For 9 crystals that contain selenium, the volume per atom and band gap were calculated with r2SCAN using the unnamed plane-wave code. The results are collected in the following table.

```
crystal,volume per atom (Å³),band gap (eV)
Tl3VSe4 (I-43m),29.96,1.82
MoSe2 (R3m),21.83,1.25
Sb2Se3 (Pnma),28.97,1.18
SnSe (P6_3/mmc),33.73,0.58
SnSe2 (I4_1/amd),29.10,0.52
W3Se (Cu3Au type),16.17,0.00
As2Se (I4_1/amd),21.59,0.00
Sn3Se (Fm-3m),25.45,0.00
TiSe (Pnma),17.54,0.00
```

In general, the volume per atom is larger where the band gap is larger, with some exceptions. The tendency does not hold for MoSe2 and SnSe2: with 1.25 eV the band gap of MoSe2 is larger than the 0.52 eV of SnSe2, while the volume per atom of MoSe2, 21.83 Å³, is smaller than that of SnSe2, 29.10 Å³.